## Computed formation energy, mean nearest-neighbour distance and density for crystals of space group Amm2

Calculations with LDA, run in SIESTA 5.4.2, supply the formation energy, mean nearest-neighbour distance and density of the 9 crystals of space group Amm2 in the table. The mean atomic mass does not come from the calculations but follows directly from the formula.

| crystal | formation energy (eV/atom) | mean atomic mass (u) | mean nearest-neighbour distance (Å) | density (g/cm³) |
|---|---|---|---|---|
| TiPN3 | -1.3156 | 24.17 | 1.70 | 3.2 |
| Zn3CdO4 | -1.5738 | 46.57 | 1.96 | 6.0 |
| LiSi4Sn2 | 0.1883 | 50.96 | 2.48 | 4.2 |
| BaSrRu2O6 | -2.2248 | 52.31 | 2.10 | 7.1 |
| CdSn3O4 | -1.3652 | 66.57 | 2.18 | 6.6 |
| NbSe2F | -1.1887 | 67.46 | 2.24 | 4.4 |
| MgCd3Se2S2 | -0.8115 | 72.95 | 2.50 | 4.9 |
| TiW2CN2 | -0.9718 | 75.93 | 2.14 | 12.8 |
| Ni2Pt4Ge3 | -0.2756 | 123.96 | 2.45 | 14.7 |

LiSi4Sn2 has the highest formation energy in the table, 0.1883 eV/atom, and BaSrRu2O6 the lowest, -2.2248 eV/atom. The table shows a tendency for the mean nearest-neighbour distance to increase along with the formation energy. One exception involves TiPN3 and BaSrRu2O6. Although TiPN3 has the higher formation energy, with -1.3156 eV/atom against -2.2248 eV/atom, its mean nearest-neighbour distance of 1.70 Å is smaller than that of BaSrRu2O6, 2.10 Å. A mean formation energy of -1.7213 eV/atom characterizes the 3 crystals that contain oxygen, while the remaining crystals average -0.7292 eV/atom.